This table covers 6 films with (100) faces. Their maximum atomic spin moment and work function come from PBE calculations run in CP2K. The crystal structures were relaxed beforehand with PBEsol.

```
crystal	crystal structure	film	max. spin moment of an atom (μB)	work function (eV)
LaMnAs(100)	P4/nmm	8.0 Å	2.13	2.6
CaMnSi(100)	P4/nmm	3.9 Å	3.49	2.7
ZrCoH3(100)	Cmcm	5.3 Å	1.03	3.5
Y5Mn5Al3Pb2(100)	–	10 Å, Pb at the surface	3.24	3.6
Mn2Sb(100)	P4/nmm	3.9 Å	3.71	3.9
MnTeS(100)	Pca2_1	5.9 Å	3.75	4.6
```

In most pairs, the crystal with the larger maximum atomic spin moment also has the larger work function. Compare LaMnAs(100) with ZrCoH3(100): the maximum atomic spin moment is 2.13 μB against 1.03 μB, while the work function is 2.6 eV against 3.5 eV, so LaMnAs(100) has the smaller work function despite the larger maximum atomic spin moment.